The table below lists the work function, density of states near the Fermi level and surface energy of 9 films with (0001) faces, all calculated with PBE in Quantum ESPRESSO 7.5.

```
crystal         crystal structure    film  work function (eV)  DOS within 0.2 eV of the Fermi level (states/eV per atom)  surface energy (J/m²)
Tl(0001)                      hcp  13.9 Å               3.530                                                       0.54                    0.3
Pb(0001)                      hcp  14.6 Å               3.701                                                       0.69                    0.3
Ag(0001)                     R-3m  14.6 Å               4.415                                                       0.30                    0.8
Ti2O3(0001)                  R-3c   4.7 Å               3.312                                                       0.66                    1.0
ZnIr2Si2(0001)              P-3m1  16.5 Å               5.064                                                       0.35                    1.3
ScHf3(0001)              P6_3/mmc  10.1 Å               4.198                                                       1.32                    1.6
Hf(0001)                      hcp  12.6 Å               4.425                                                       1.16                    1.7
Ni(0001)                      hcp   8.2 Å               5.075                                                       2.06                    1.9
W3Mo(0001)                   R-3m   5.5 Å               4.134                                                       0.97                    3.4
```

The density of states near the Fermi level is highest for Ni(0001), at 2.06 states/eV per atom, and lowest for Ag(0001), at 0.30 states/eV per atom. There is a general tendency for the density of states near the Fermi level to be higher where the surface energy is higher. ZnIr2Si2(0001) and Pb(0001) are a case where the tendency fails, since ZnIr2Si2(0001) has the higher surface energy (1.3 J/m² compared with 0.3 J/m²) but a density of states near the Fermi level that is lower (0.35 states/eV per atom compared with 0.69 states/eV per atom). A further exception is found with W3Mo(0001) and ScHf3(0001). Here W3Mo(0001) has the higher surface energy (3.4 J/m² against 1.6 J/m²), yet its density of states near the Fermi level is lower than that of ScHf3(0001) (0.97 states/eV per atom against 1.32 states/eV per atom).